Calculated shear modulus, volume per atom and maximum zone-centre phonon frequency without LO shift for crystals of space group Cm

This table gives computed shear modulus, volume per atom and maximum zone-centre phonon frequency without LO shift for 9 crystals of space group Cm. The calculations used SevenNet-l3i5 as implemented in SevenNet.

| crystal | shear modulus (GPa) | volume per atom (Å³) | max. phonon at Γ, no LO shift (cm⁻¹) |
|---|---|---|---|
| TaNb2P2C | 96.22 | 14.71 | 510.7 |
| AlIn5P6 | 38.41 | 25.51 | 400.8 |
| Al2In3As3P2 | 30.94 | 25.91 | 404.4 |
| GaIn2As2P | 29.60 | 26.55 | 329.2 |
| Al3GaIn2Sb3As3 | 20.70 | 28.48 | 284.3 |
| In5SbAs4 | 18.94 | 30.93 | 200.4 |
| MnCdTeSe | 11.53 | 30.61 | 190.0 |
| Cd2FeAgTe4 | 10.23 | 33.68 | 210.2 |
| Rb6AlInO6 | 8.79 | 21.87 | 654.2 |

We observe an inverse trend between the volume per atom and the maximum zone-centre phonon frequency without LO shift. Exceptions may occur. The trend does not hold for Cd2FeAgTe4 and MnCdTeSe. Cd2FeAgTe4 has a volume per atom of 33.68 Å³, which is larger than the 30.61 Å³ of MnCdTeSe. Its maximum zone-centre phonon frequency without LO shift of 210.2 cm⁻¹ is still higher than the 190.0 cm⁻¹ of MnCdTeSe. Averaged over the 4 crystals that contain phosphorus, the volume per atom is 23.17 Å³. The other crystals give a mean of 29.11 Å³.